Here are 9 crystals of space group P4/nmm, with their volume per atom and formation energy as calculated with PBE using VASP. The mean atomic mass is not a result of the calculations. It follows directly from the chemical formula.

| crystal | volume per atom (Å³) | mean atomic mass (u) | formation energy (eV/atom) |
|---|---|---|---|
| SrSnN2 | 17.13 | 58.6 | -0.244 |
| LiZnSb | 21.14 | 64.7 | -0.319 |
| CsLiBr2 | 34.60 | 74.9 | -1.756 |
| CeAsP | 21.64 | 82.0 | -1.025 |
| CdPtC2 | 13.86 | 82.9 | 0.880 |
| Ba2Mg3MnCd4 | 28.95 | 85.2 | -0.110 |
| TbMnIrAs2 | 18.37 | 111.2 | -0.621 |
| ErGa2NiAu | 17.84 | 112.5 | -0.583 |
| CuIr | 13.39 | 127.9 | 0.064 |

By and large, the larger the volume per atom, the lower the formation energy. The tendency has exceptions, among them Ba2Mg3MnCd4 and TbMnIrAs2. Although the volume per atom of Ba2Mg3MnCd4 is larger, at 28.95 Å³ against 18.37 Å³, its formation energy is higher: -0.110 eV/atom against -0.621 eV/atom. Looking at volume per atom alone, CsLiBr2 leads with 34.60 Å³, and CuIr trails with 13.39 Å³.